Calculated work function and density of states near the Fermi level of films with (001) faces that contain silicon

This exercise uses calculated data for 20 films with (001) faces that contain silicon. The table gives work function and density of states near the Fermi level, obtained with PBEsol in GPAW. The geometries used here come from an earlier relaxation with PBE.

```
crystal          crystal structure                     film  work function (eV)  DOS within 0.2 eV of the Fermi level (states/eV per atom)
TiCoSi(001)                   Pnma                   13.8 Å               3.808                                                      1.045
TiSi(001)                        –  10 Å, Si at the surface               4.137                                                      0.859
TiAlSi(001)                      –   7 Å, Al at the surface               4.489                                                      0.835
TiSiGe(001)                   C2/c                    8.7 Å               3.913                                                      0.765
TiSi2(001)                    Cmcm                    3.6 Å               4.392                                                      0.737
TiTaSi4(001)                     –   9 Å, Ta at the surface               4.255                                                      0.692
TiNi4Si2Ge(001)                  –  12 Å, Ti at the surface               3.906                                                      0.663
TiSiSn(001)                      –   7 Å, Sn at the surface               4.177                                                      0.645
Ta3Si5Ge(001)                   C2                   13.3 Å               4.363                                                      0.621
ZrTiSi4(001)                     –   9 Å, Zr at the surface               3.500                                                      0.618
WSiGe(001)                    Cmcm                   11.6 Å               4.484                                                      0.616
BaCaSi2(001)                     –   8 Å, Ba at the surface               2.137                                                      0.518
CaSi(001)                        –   8 Å, Ca at the surface               3.432                                                      0.484
CoNiSiGe(001)                 P2_1                    9.2 Å               4.548                                                      0.483
SrCaSi2(001)                     –   8 Å, Sr at the surface               2.808                                                      0.473
Ni4Si2GeSn(001)                  –  12 Å, Sn at the surface               4.384                                                      0.426
W2MoSi6(001)                  Fmmm                   13.7 Å               4.402                                                      0.426
Zr3Ti2Si10(001)                  –   9 Å, Ti at the surface               4.650                                                      0.418
TaSi2(001)                  I4/mmm                    8.2 Å               4.203                                                      0.383
Zr3Hf2Si10(001)                  –   9 Å, Hf at the surface               4.434                                                      0.372
```

We look for a trend between the work function and the density of states near the Fermi level. This table shows none. Split the table into two groups. The 3 crystals that contain calcium have a mean work function of 2.792 eV. The others have a mean of 4.238 eV.